The table lists density and lattice parameter a for 6 crystals with the rock-salt structure that contain oxygen, all calculated with PBE+D4 in VASP.

| crystal | density (g/cm³) | a (Å) |
|---|---|---|
| SrO | 4.98 | 5.17 |
| MnO | 5.54 | 4.40 |
| CdO | 8.01 | 4.74 |
| FeO | 6.06 | 4.29 |
| EuO | 8.88 | 5.01 |
| CoO | 6.65 | 4.21 |

At the top of the range, SrO reaches a lattice parameter a of 5.17 Å. At the bottom stands CoO with 4.21 Å. No clear link between the density and the lattice parameter a can be seen here.